Crystals that contain calcium, calculated refractive index at 193 nm, reflectance at 589 nm and median optical transition energy

Calculated values (r2SCAN (shifted to the r2SCAN0 gap), VASP 6.6.1) of the refractive index at 193 nm, reflectance at 589 nm and median optical transition energy are listed for 8 crystals that contain calcium. Mean atomic mass: taken from the formula, not from the calculations.

\begin{tabular}{lrrrr}
\hline
crystal & refractive index at 193 nm & reflectance at 589 nm (\%) & mean atomic mass (u) & median optical transition energy (eV) \\
\hline
Ca2Ag3AuSi2S8 (P2) & 2.800 & 17 & 57 & 7.7 \\
CaAgAuSiS4 (C2) & 2.754 & 16 & 63 & 7.7 \\
CaAu2SiS4 (I222) & 2.559 & 16 & 74 & 7.7 \\
CaH2 (fluorite) & 2.254 & 9 & 14 & 8.6 \\
Ca4H7F (P-43m) & 2.373 & 8 & 16 & 9.0 \\
CaHF (half-Heusler) & 1.803 & 5 & 20 & 11.6 \\
Ca4H3F5 (P-43m) & 1.728 & 4 & 22 & 13.1 \\
CaF2 (fluorite) & 1.473 & 3 & 26 & 16.0 \\
\hline
\end{tabular}

Mean median optical transition energy: 12.4 eV for the 4 crystals that contain fluorine, 7.9 eV for the rest. Crystals with a higher reflectance at 589 nm mostly have a lower median optical transition energy.